The table lists the gap between filled and empty levels and maximum atomic spin moment of 9 point defects in crystals that contain nitrogen, as calculated with PBE in GPAW 26.7.0. The calculations were performed on structures previously relaxed at the LDA level.

```
crystal    crystal structure                                      defect  gap between filled and empty levels (eV)  max. spin moment of an atom (μB)
ScAlN2                   R3m            F interstitial, cell of 29 atoms                                     0.000                              0.06
Si3N4                   P31c   N vacancy (site 4 of 4), cell of 27 atoms                                     0.000                              0.11
Si9Ge3N16                 P1  N vacancy (site 8 of 16), cell of 27 atoms                                     0.383                              0.16
HfSi2N4                   Pm                                      25% Ga                                     0.000                              0.18
GaAlN2                  P3m1            H interstitial, cell of 37 atoms                                     0.000                              0.19
SiGeN2O                   Cc            N interstitial, cell of 31 atoms                                     1.354                              0.33
Si3Ge3N8                  Pm  Ge vacancy (site 1 of 3), cell of 27 atoms                                     0.000                              0.35
Si2GeN4                   Pm  Ge vacancy (site 2 of 2), cell of 27 atoms                                     0.000                              0.37
Ga2InN3                 P3m1                  Fe-doped, cell of 24 atoms                                     0.193                              3.63
```

Of all entries, the maximum atomic spin moment is largest for Fe-doped Ga2InN3 (3.63 μB) and smallest for the F interstitial in ScAlN2 (0.06 μB). Within this set of crystals, the maximum atomic spin moment shows no evident dependence on the gap between filled and empty levels.